**C-axis Drude plasma energy and electron mean free path at 300 K for a set of crystals of space group P4/mmm**

The following table collects calculated values of the c-axis Drude plasma energy and electron mean free path at 300 K for 18 crystals of space group P4/mmm. Each value was obtained with r2SCAN, as implemented in the unnamed plane-wave code.

```json
[
  {"crystal": "TaV", "c-axis Drude plasma energy (eV)": 5.28, "electron mean free path at 300 K (nm)": 1.9},
  {"crystal": "Ti3AlCu2", "c-axis Drude plasma energy (eV)": 3.36, "electron mean free path at 300 K (nm)": 3.8},
  {"crystal": "ZrHfN2", "c-axis Drude plasma energy (eV)": 9.11, "electron mean free path at 300 K (nm)": 4.6},
  {"crystal": "Ti2AlCu", "c-axis Drude plasma energy (eV)": 3.07, "electron mean free path at 300 K (nm)": 4.6},
  {"crystal": "Ti2GaMo", "c-axis Drude plasma energy (eV)": 3.55, "electron mean free path at 300 K (nm)": 5.5},
  {"crystal": "TiAl2Rh", "c-axis Drude plasma energy (eV)": 4.12, "electron mean free path at 300 K (nm)": 5.7},
  {"crystal": "TiAlMo2", "c-axis Drude plasma energy (eV)": 6.43, "electron mean free path at 300 K (nm)": 6.3},
  {"crystal": "AuPdSn4", "c-axis Drude plasma energy (eV)": 7.00, "electron mean free path at 300 K (nm)": 7.3},
  {"crystal": "NbAu3", "c-axis Drude plasma energy (eV)": 4.50, "electron mean free path at 300 K (nm)": 8.3},
  {"crystal": "HfMoSi4", "c-axis Drude plasma energy (eV)": 3.44, "electron mean free path at 300 K (nm)": 10.1},
  {"crystal": "Ti3Ru2W", "c-axis Drude plasma energy (eV)": 4.69, "electron mean free path at 300 K (nm)": 10.3},
  {"crystal": "ZrTiC2", "c-axis Drude plasma energy (eV)": 3.42, "electron mean free path at 300 K (nm)": 12.6},
  {"crystal": "NbMoSi4", "c-axis Drude plasma energy (eV)": 2.25, "electron mean free path at 300 K (nm)": 12.7},
  {"crystal": "Ta2NbMo3", "c-axis Drude plasma energy (eV)": 7.31, "electron mean free path at 300 K (nm)": 15.1},
  {"crystal": "SrAgO2", "c-axis Drude plasma energy (eV)": 0.69, "electron mean free path at 300 K (nm)": 15.3},
  {"crystal": "In4AuPd", "c-axis Drude plasma energy (eV)": 7.42, "electron mean free path at 300 K (nm)": 16.4},
  {"crystal": "AlRu2Si", "c-axis Drude plasma energy (eV)": 6.39, "electron mean free path at 300 K (nm)": 18.6},
  {"crystal": "AlCuPt2", "c-axis Drude plasma energy (eV)": 5.25, "electron mean free path at 300 K (nm)": 19.7}
]
```

The c-axis Drude plasma energy ranges from 0.69 eV for SrAgO2 to 9.11 eV for ZrHfN2. In this table, the c-axis Drude plasma energy and the electron mean free path at 300 K show no clear relation. The c-axis Drude plasma energy hardly separates TaV (5.28 eV) from AlCuPt2 (5.25 eV). The electron mean free path at 300 K does, with 1.9 nm against 19.7 nm.